## Log entry: mean nearest-neighbour distance and Fermi velocity of crystals that contain indium

This entry collects mean nearest-neighbour distance and Fermi velocity of 7 crystals that contain indium. We calculated everything with rev-vdW-DF2, using VASP. The column for mean atomic mass is just taken from the formula, no calculation involved.

| crystal | structure | mean atomic mass (u) | mean nearest-neighbour distance (Å) | mean Fermi velocity (×10⁵ m/s) |
|---|---|---|---|---|
| InFePI | P4mm | 82.1 | 2.567 | 3.5 |
| InAuO2 | P4mm | 85.9 | 2.213 | 2.2 |
| InCd | WC type | 113.6 | 3.239 | 12.4 |
| MnInPCl | R3m | 59.0 | 2.560 | 2.8 |
| InCd | R-3m | 113.6 | 3.219 | 15.6 |
| In2PN | P-6m2 | 68.7 | 2.302 | 2.2 |
| InNiSb | half-Heusler | 98.4 | 2.709 | 7.4 |

Among the crystals, 3 contain phosphorus. Their mean Fermi velocity is 2.8 ×10⁵ m/s, against 9.4 ×10⁵ m/s for the remaining ones. In most cases the crystal with the larger mean nearest-neighbour distance also has the higher Fermi velocity. InCd (WC type) and InCd (R-3m) don't fit this. The mean nearest-neighbour distance of InCd (WC type) is larger (3.239 Å vs. 3.219 Å), but its Fermi velocity of 12.4 ×10⁵ m/s is lower than the 15.6 ×10⁵ m/s of InCd (R-3m).